We calculated density, shear modulus and volume per atom for 9 crystals that contain indium. The method was PBE+D3(BJ), and the program was CP2K 2026.2.

```
crystal      structure  density (g/cm³)  shear modulus (GPa)  volume per atom (Å³)
Al2GaInP4          R3m            3.486                 43.7                21.575
AlInP2             R3m            3.698                 38.4                22.875
AlInP2           P-4m2            3.703                 38.7                22.840
InAlSb2          P-4m2            4.971                 24.3                32.176
InAlSb2          I-42d            4.993                 25.0                32.038
In4SbP3          I-42m            5.010                 27.3                27.922
GaInTe2            R3m            5.555                 15.7                32.865
InN        zinc blende            6.696                 50.5                15.975
InN          NiAs type            8.047                 38.7                13.292
```

- InN (zinc blende) has the highest shear modulus in the table, at 50.5 GPa. GaInTe2 has the lowest, at 15.7 GPa.
- Crystals with a higher shear modulus mostly have a smaller volume per atom.
- The tendency does not hold for Al2GaInP4 and InN (NiAs type). Al2GaInP4 has a higher shear modulus (43.7 GPa vs. 38.7 GPa). Its volume per atom is nonetheless larger (21.575 Å³ vs. 13.292 Å³).
- Consider AlInP2 (R3m) and InN (NiAs type). Their shear modulus is almost equal, at 38.4 GPa and 38.7 GPa. Their volume per atom is not, at 22.875 Å³ and 13.292 Å³.